Band gap, density and volume per atom in a set of crystals of space group R-3m

Here we have calculated the band gap, density and volume per atom for 9 crystals of space group R-3m, using PBE+D3(BJ) as the method and SIESTA as the program, and collected the results in a table. Keep in mind that PBE+D3(BJ) tends to give band gaps that are smaller than those found in measurements.

| crystal | band gap (eV) | density (g/cm³) | volume per atom (Å³) |
|---|---|---|---|
| CaCl2 | 5.063 | 2.30 | 26.68 |
| ZnCl2 | 4.471 | 3.56 | 21.16 |
| Na2BrCl | 4.454 | 2.81 | 23.83 |
| Mg2Al3GaO8 | 4.322 | 3.91 | 9.92 |
| LiGaF4 | 4.265 | 4.10 | 10.29 |
| ZnSiN2 | 2.434 | 5.85 | 8.62 |
| Ca2NCl | 2.404 | 2.89 | 18.59 |
| ZnGeN2 | 0.691 | 7.10 | 9.70 |
| ZnSnN2 | 0.529 | 7.69 | 11.45 |

Reading down the column, we find that the band gap is largest for CaCl2, at 5.063 eV, and smallest for ZnSnN2, at 0.529 eV. As a rule of thumb for this table, a higher density mostly comes with a smaller band gap, even if not every pair of crystals follows it. An exception can be found in Mg2Al3GaO8 and Ca2NCl. With 3.91 g/cm³, Mg2Al3GaO8 has a higher density than Ca2NCl with 2.89 g/cm³, yet its band gap (4.322 eV) is larger than the band gap of Ca2NCl (2.404 eV). In ZnSiN2 2.434 eV, ZnGeN2 0.691 eV, ZnSnN2 0.529 eV, one element is exchanged for the next heavier member of its group, and each exchange lowers the band gap.